I calculated the density, formation energy and mean nearest-neighbour distance of 10 crystals that contain iridium with PBE, using Quantum ESPRESSO 7.5, and the values are collected in the table below. Keep in mind that the mean atomic mass is not a computed result. It is fixed by the composition.

| crystal | mean atomic mass (u) | density (g/cm³) | formation energy (eV/atom) | mean nearest-neighbour distance (Å) |
|---|---|---|---|---|
| LaIrGe (I4_1md) | 134.6 | 9.73 | -0.83 | 2.6882 |
| Ni2IrSi6 (P-3m1) | 53.1 | 6.22 | -0.39 | 2.3679 |
| Rh3Ir (Pmm2) | 125.2 | 14.63 | 0.03 | 2.7063 |
| LiIr6P4 (P-6m2) | 116.7 | 13.63 | -0.45 | 2.4007 |
| IrWO5 (Amm2) | 65.2 | 8.09 | -1.36 | 1.9057 |
| TaCoCuIr (Pmmm) | 123.9 | 15.18 | -0.27 | 2.6226 |
| Al2Ir (P4/mmm) | 82.1 | 7.90 | -0.65 | 2.5648 |
| Ni3IrSi8 (R-3m) | 49.4 | 5.86 | -0.39 | 2.3647 |
| PdIr4Si (P-6m2) | 150.6 | 17.29 | 0.09 | 2.5506 |
| AgPtIr3 (R3m) | 175.9 | 19.17 | 0.18 | 2.7244 |

Where the mean atomic mass is higher, the mean nearest-neighbour distance is mostly larger as well. I'd point out PdIr4Si and Rh3Ir as a counterexample. PdIr4Si has a mean atomic mass of 150.6 u and Rh3Ir one of 125.2 u, while their mean nearest-neighbour distances are 2.5506 Å and 2.7063 Å, so the mean nearest-neighbour distance of PdIr4Si is smaller. Of all the crystals here, AgPtIr3 has the largest mean nearest-neighbour distance, 2.7244 Å, and IrWO5 the smallest mean nearest-neighbour distance, 1.9057 Å.

Keep in mind that volumes from PBE tend to be a little larger than measured ones, which makes the densities slightly too low.